## Calculated work function and density of states near the Fermi level of films with (100) faces

Calculations with r2SCAN in GPAW 26.7.0 gave the work function and density of states near the Fermi level of 11 films with (100) faces. The table below shows the results. Before the calculations, all structures were relaxed with PBE.

```
crystal,crystal structure,film,work function (eV),DOS within 0.2 eV of the Fermi level (states/eV per atom)
TiCoSi(100),Pnma,12.2 Å,4.9,0.853
IrSi(100),Pnma,5.6 Å,5.2,0.774
CoAuSi2(100),Pmn2_1,7.0 Å,4.9,0.533
Sn(100),I4_1/amd,14.8 Å,4.2,0.484
PtGe2(100),–,"12 Å, Ge at the surface",4.9,0.477
LaRuSi3(100),I4mm,6.4 Å,4.0,0.475
WP2(100),C2/m,11.2 Å,4.8,0.431
VReSi4(100),C2/m,15.4 Å,4.6,0.359
Cu6Pt(100),C2/m,4.3 Å,4.7,0.358
InBi(100),–,"10 Å, Bi at the surface",4.1,0.321
Si2SeO3(100),–,"8 Å, Se at the surface",3.6,0.077
```

The table shows a tendency. The larger the work function, the higher the density of states near the Fermi level, in most cases. The tendency does not hold for WP2(100) and Sn(100). The work function of WP2(100) is larger: 4.8 eV against 4.2 eV. But its density of states near the Fermi level is lower: 0.431 states/eV per atom against 0.484 states/eV per atom. Among these crystals, the density of states near the Fermi level is highest for TiCoSi(100) and lowest for Si2SeO3(100). The values are 0.853 states/eV per atom and 0.077 states/eV per atom.